Listed below are 14 crystals of space group Amm2 with their maximum zone-centre phonon frequency without LO shift, formation energy and Debye temperature, as obtained from PBEsol calculations in VASP.

```
crystal      max. phonon at Γ, no LO shift (cm⁻¹)  formation energy (eV/atom)  elastic Debye temperature (K)
NaTa2AgO6                                  883.10                      −2.365                         504.88
HfSi3C4                                    843.45                      −0.054                         593.02
ZrSi3C4                                    824.90                      −0.013                         672.63
TiSi3C4                                    804.38                      −0.127                         860.56
BaGeO3                                     704.35                      −2.193                         314.92
Ba2TiPbO6                                  681.73                      −2.484                         411.23
CsRbCu2O4                                  659.72                      −1.047                         217.10
NaNbO3                                     626.92                      −2.593                         467.06
RbNbO3                                     593.93                      −2.580                         423.26
MgZn2CdO4                                  574.79                      −1.629                         325.27
Zn3CdO4                                    572.37                      −1.319                         304.84
NiPt5Si3                                   423.69                      −0.651                         249.59
Al4Sb3As                                   347.76                      −0.164                         299.24
Al3InSb2As2                                338.39                      −0.197                         285.19
```

CsRbCu2O4 has the lowest Debye temperature in the table, at 217.10 K. The highest Debye temperature, 860.56 K, is found for TiSi3C4. Crystals with a higher maximum zone-centre phonon frequency without LO shift tend to have a higher Debye temperature. The tendency does not hold in every case. Compare CsRbCu2O4 and Zn3CdO4: the former has the higher maximum zone-centre phonon frequency without LO shift (659.72 cm⁻¹ against 572.37 cm⁻¹), but its Debye temperature is lower (217.10 K against 304.84 K). The comparison of NaTa2AgO6 with TiSi3C4 is also not in line with the tendency: NaTa2AgO6 has the higher maximum zone-centre phonon frequency without LO shift of the two (883.10 cm⁻¹ for NaTa2AgO6, 804.38 cm⁻¹ for TiSi3C4), and nevertheless its Debye temperature is lower (504.88 K for NaTa2AgO6, 860.56 K for TiSi3C4). Averaged over the 3 crystals that contain carbon, the Debye temperature is 708.74 K. Over the others it is 345.69 K.